**Computed elastic constant C12, elastic constant C33 and density of crystals of space group R3m**

For each of 13 crystals of space group R3m, the table gives the elastic constant C12, elastic constant C33 and density as calculated with PBEsol in VASP.

<table>
<tr><th>crystal</th><th>C12 (GPa)</th><th>C33 (GPa)</th><th>density (g/cm³)</th></tr>
<tr><td>AlGaO3</td><td>207</td><td>376.8</td><td>5.013</td></tr>
<tr><td>Si3GeSn2N8</td><td>132</td><td>505.0</td><td>5.914</td></tr>
<tr><td>Al5As2P3</td><td>52</td><td>156.0</td><td>2.929</td></tr>
<tr><td>Mg2Cd2HgS5</td><td>49</td><td>93.1</td><td>4.384</td></tr>
<tr><td>Cd5Se4S</td><td>43</td><td>86.0</td><td>5.490</td></tr>
<tr><td>Li4CuAuSb2</td><td>42</td><td>136.9</td><td>6.795</td></tr>
<tr><td>MgHgSe2</td><td>41</td><td>72.0</td><td>5.771</td></tr>
<tr><td>MgZnCd2Se4</td><td>40</td><td>89.7</td><td>4.986</td></tr>
<tr><td>GaIn3As3P</td><td>40</td><td>117.9</td><td>5.313</td></tr>
<tr><td>In4SbAs2P</td><td>39</td><td>99.4</td><td>5.444</td></tr>
<tr><td>ZnAlSbS</td><td>37</td><td>116.5</td><td>4.197</td></tr>
<tr><td>GePbSeS</td><td>29</td><td>67.8</td><td>6.864</td></tr>
<tr><td>CaLi4MgSi2</td><td>14</td><td>20.0</td><td>1.686</td></tr>
</table>

There is no clear trend linking the density to the elastic constant C12 in these results. In this set, GePbSeS has the highest density and CaLi4MgSi2 the lowest density, with values of 6.864 g/cm³ and 1.686 g/cm³. AlGaO3 and MgZnCd2Se4 have nearly the same density (5.013 g/cm³ and 4.986 g/cm³) but clearly different values of the elastic constant C12 (207 GPa and 40 GPa).